### Calculated volume per atom and formation energy of crystals of space group Immm

Calculations with PBE in VASP 6.6.1 gave the volume per atom and formation energy shown below for 14 crystals of space group Immm. Unlike the other columns, the mean atomic mass is fixed by the formula alone.

```
crystal      volume per atom (Å³)  formation energy (eV/atom)  mean atomic mass (u)
TiNbB4                        9.0                      -0.892                    31
Mg3Zn2O5                      9.8                      -2.156                    28
LuV2Fe10                     12.7                      -0.087                    64
DyCo10Mo2                    12.7                      -0.037                    73
NdTi2Co10                    12.9                      -0.125                    64
TmFe10Re2                    13.0                      -0.049                    85
TmFe10Mo2                    13.1                      -0.020                    71
TbFe10Mo2                    13.3                      -0.008                    70
Tm3NiB4                      14.9                      -0.228                    76
ErMnSi2                      15.9                      -0.565                    70
V3Cu4Sn4                     17.8                       0.259                    80
Ho2ErMn4Sn4                  21.6                      -0.250                   108
Ho6GaNi2                     24.1                      -0.379                   131
Tm6InCo2                     24.1                      -0.299                   138
```

Sorting by formation energy gives no clear ordering of the mean atomic mass.